## Films with (001) faces and their ionisation energy and band gap

Listed below are 12 films with (001) faces together with their ionisation energy and band gap. These values were obtained from calculations with PBEsol performed in GPAW.

```
crystal         crystal structure                     film  ionisation energy (eV)  band gap (eV)
Ge(001)                      Cmcm         19.8 Å, H-capped                   4.167            0.2
OsSe2(001)                      –   9 Å, Se at the surface                   4.819            0.3
Sc2Al3N5(001)                   –  10 Å, Sc at the surface                   2.551            0.3
Si2Sn3O10(001)                  –   8 Å, Si at the surface                   7.733            0.6
BiS2(001)                    C2/m                   22.0 Å                   4.896            1.0
SiSn(001)                    Pmma          6.0 Å, H-capped                   5.031            1.0
ZnP2(001)                P4_32_12                   18.4 Å                   5.005            1.3
RbBSe3(001)                P2_1/c                    8.9 Å                   4.613            1.6
AgAsO2(001)                    C2                   18.9 Å                   5.175            2.2
Ba2SnO4(001)               I4/mmm                   13.3 Å                   3.798            2.5
ZnSiO3(001)                  C2/m                   22.1 Å                   7.644            2.7
SrH2(001)                       –   14 Å, H at the surface                   4.186            2.9
```

For these crystals, the ionisation energy was not a useful guide to the band gap, as the two showed no clear relation.